The table below lists the band gap and effective electron mass of 11 crystals that contain calcium, all calculated with LDA in FLEUR MaX-R8.1. Before these calculations, the structures had been relaxed with r2SCAN, which is another method.

| crystal | structure | band gap (eV) | electron mass (mₑ) |
|---|---|---|---|
| CaCl2 | rutile | 5.0 | 0.9 |
| CsCaBr3 | cubic perovskite | 4.1 | 0.3 |
| CaHfO3 | cubic perovskite | 3.6 | 0.5 |
| CaZrO3 | cubic perovskite | 3.2 | 0.5 |
| CaTlBr3 | cubic perovskite | 3.0 | 0.5 |
| NaCaBr3 | cubic perovskite | 2.8 | 0.4 |
| CaLiBr3 | cubic perovskite | 2.8 | 0.4 |
| Ca2OF2 | Cmmm | 2.8 | 0.6 |
| Ca2NCl | R-3m | 2.2 | 0.6 |
| CaTiO3 | cubic perovskite | 1.8 | 0.5 |
| CaMgBiF | P4/nmm | 0.7 | 0.2 |

The band gap ranges from 0.7 eV for CaMgBiF up to 5.0 eV for CaCl2. I don't see any clear relation between the effective electron mass and the band gap in this table. Down one group of the periodic table, CaTiO3 1.8 eV, CaZrO3 3.2 eV, CaHfO3 3.6 eV, the band gap climbs at each step. As a rule, measured band gaps are larger than those calculated with LDA.